**Films with (110) faces: electron affinity, minimum direct gap and surface energy**

Here we look at 10 films with (110) faces. For each one, r2SCAN+D3(BJ)-ATM calculations in the unnamed code gave the electron affinity, minimum direct gap and surface energy shown in the table.

| crystal | crystal structure | film | electron affinity (eV) | minimum direct gap (eV) | surface energy (J/m²) |
|---|---|---|---|---|---|
| Cs2PtBr6(110) | Fm-3m | 15.0 Å | 5.109 | 1.53 | 0.191 |
| ThCl4(110) | I4_1/amd | 17.9 Å | 4.431 | 4.11 | 0.390 |
| CuBSe2(110) | I-42d | 7.4 Å | 3.922 | 1.36 | 0.431 |
| AlCuSe2(110) | I-42d | 4.0 Å | 3.091 | 2.94 | 0.499 |
| KF(110) | rock salt | 15.0 Å | 0.415 | 5.51 | 0.553 |
| CdGeAs2(110) | I-42d | 16.8 Å | 4.380 | 0.87 | 0.695 |
| ScInN2(110) | P4/mmm | 6.9 Å | 3.664 | 0.81 | 1.311 |
| ScAlN2(110) | P4/mmm | 19.3 Å | 2.327 | 1.41 | 1.321 |
| BSbO4(110) | I4_1/amd | 6.7 Å | 6.341 | 2.10 | 1.541 |
| SnO2(110) | Pbcn | 7.3 Å | 5.569 | 2.06 | 1.574 |

There is no clear tendency between surface energy and minimum direct gap among these crystals.